The following table contains densities of states near the Fermi level for 14 crystals that contain silver. The values were calculated with SIESTA at the PBEsol level. Structural relaxation was carried out in advance with r2SCAN. Mean atomic masses are obtained from the formulas alone and were not calculated.

```
crystal            mean atomic mass (u)  DOS within 0.2 eV of the Fermi level (states/eV per atom)
AgSnBi (R-3m)                    145.19                                                       0.28
Ag2Au (Cmcm)                     137.57                                                       0.28
HfAg5Sn2 (Pmm2)                  119.41                                                       0.41
Ag3Sn4 (I4/mmm)                  114.06                                                       0.39
In4Ag5Sn (Cm)                    111.73                                                       0.34
Ag2Sn (Cmcm)                     111.48                                                       0.25
Ag2Pd7 (P-31m)                   106.74                                                       1.42
Ag2Mo5 (Fmmm)                     99.36                                                       0.70
YAg (CsCl type)                   98.39                                                       0.65
AlAg7 (Fm-3m)                     97.76                                                       0.22
In2NiCu2Ag3 (R3m)                 92.38                                                       0.31
In2Cu3Ag (P3m1)                   88.02                                                       0.32
CuAg (P2_1/m)                     85.71                                                       0.27
Ta2Al5Ag (P4/mmm)                 75.58                                                       0.58
```

The density of states near the Fermi level and the mean atomic mass do not appear to be related in any clear way here. Of all entries, the density of states near the Fermi level is highest for Ag2Pd7 (1.42 states/eV per atom) and lowest for AlAg7 (0.22 states/eV per atom).